### Bulk modulus, Young's modulus and density of crystals that contain silver

The values in the following table are the bulk modulus, Young's modulus and density of 16 crystals that contain silver. I obtained them from PBE calculations carried out in the unnamed plane-wave code.

```
crystal	bulk modulus (GPa)	Young's modulus (GPa)	density (g/cm³)
FeAgC2O6 (R-3)	69.5	71.17	4.2
LiAgH2 (Pmn2_1)	44.0	56.94	4.5
Li4Ag4SO3 (Imm2)	52.9	31.19	4.7
CuAg3I4 (P-43m)	28.7	21.33	5.4
ScAlAg2O4 (P-3m1)	133.9	122.49	5.7
LiAg (CsCl type)	41.8	37.84	5.9
LiAg3O2 (R-3m)	65.5	19.18	6.0
ScAg (CsCl type)	81.4	75.88	6.2
Ag3IBr2 (P-3m1)	37.1	24.98	6.4
AgReO4 (I4_1/a)	29.0	13.31	6.6
LiZrNbAg (Pmm2)	87.0	56.97	6.8
LaAg3Si2 (P6/mmm)	85.7	92.01	7.2
InCu2Ag (P4/mmm)	99.7	69.84	9.1
NiCuAgSn (F-43m)	116.2	70.83	9.4
Ni2AgSn (Heusler)	134.4	83.95	9.6
AgAu7 (Fm-3m)	134.0	73.77	17.2
```

I see a general tendency for the bulk modulus to be higher in crystals whose Young's modulus is higher. The bulk modulus of FeAgC2O6 is lower than that of LiZrNbAg (69.5 GPa against 87.0 GPa), even though FeAgC2O6 has the higher Young's modulus (71.17 GPa against 56.97 GPa).

I find the highest bulk modulus for Ni2AgSn and the lowest for CuAg3I4, at 134.4 GPa and 28.7 GPa respectively. The Young's modulus hardly differs between FeAgC2O6 (71.17 GPa) and NiCuAgSn (70.83 GPa), yet the bulk modulus does: 69.5 GPa against 116.2 GPa.